**Computed defect formation energy, maximum shift of a host atom and outward shift of the neighbours of tantalum vacancies**

This page collects 11 tantalum vacancies together with their defect formation energy, maximum shift of a host atom and outward shift of the neighbours, which we calculated with PBEsol using VASP.

\begin{tabular}{lrrrrr}
\hline
crystal & crystal structure & defect & defect formation energy (eV) & max. shift of a host atom (Å) & mean outward shift of neighbours (Å) \\
\hline
Ta4NbN5 & P-6m2 & Ta vacancy (site 2 of 2), cell of 39 atoms & 3.9 & 0.2 & 0.07 \\
LuTaO4 & P2/c & Ta vacancy, cell of 23 atoms & 17.4 & 0.3 & 0.19 \\
Ta5Si3 & P6\_3/mcm & Ta vacancy (8-fold site), cell of 31 atoms & 1.9 & 0.1 & -0.10 \\
TaVN2 & P-6m2 & Ta vacancy, cell of 35 atoms & 3.5 & 0.1 & 0.09 \\
TaB & Cmcm & Ta vacancy, cell of 27 atoms & 5.0 & 0.1 & 0.00 \\
Ba2TaAlO6 & Fm-3m & Ta vacancy, cell of 39 atoms & 17.0 & 0.2 & 0.17 \\
BaLi2Ta2O7 & I4/mmm & Ta vacancy, cell of 23 atoms & 17.8 & 0.2 & 0.09 \\
Zr3Ta3Al2C4 & P-3m1 & Ta vacancy (6-fold site), cell of 35 atoms & 7.6 & 0.1 & 0.09 \\
TiTa3Nb2N6 & Amm2 & Ta vacancy (site 3 of 3), cell of 23 atoms & 1.9 & 0.1 & 0.07 \\
TaWSiC & C2/m & Ta vacancy (16-fold site), +1.2\% biaxial strain in the (001) plane, cell of 23 atoms & 1.8 & 0.1 & 0.04 \\
TaNbO5 & Pm & Ta vacancy, cell of 27 atoms & 17.4 & 0.6 & 0.12 \\
\hline
\end{tabular}

Crystals with a higher defect formation energy mostly have a larger maximum shift of a host atom as well, although the trend is not strict. One exception to this is the Ta vacancy in Zr3Ta3Al2C4, which has a higher defect formation energy than the Ta vacancy in Ta4NbN5 (7.6 eV against 3.9 eV), yet its maximum shift of a host atom of 0.1 Å is smaller than the 0.2 Å of the Ta vacancy in Ta4NbN5. These energies describe neutral defects, where atoms are exchanged with the pure elements.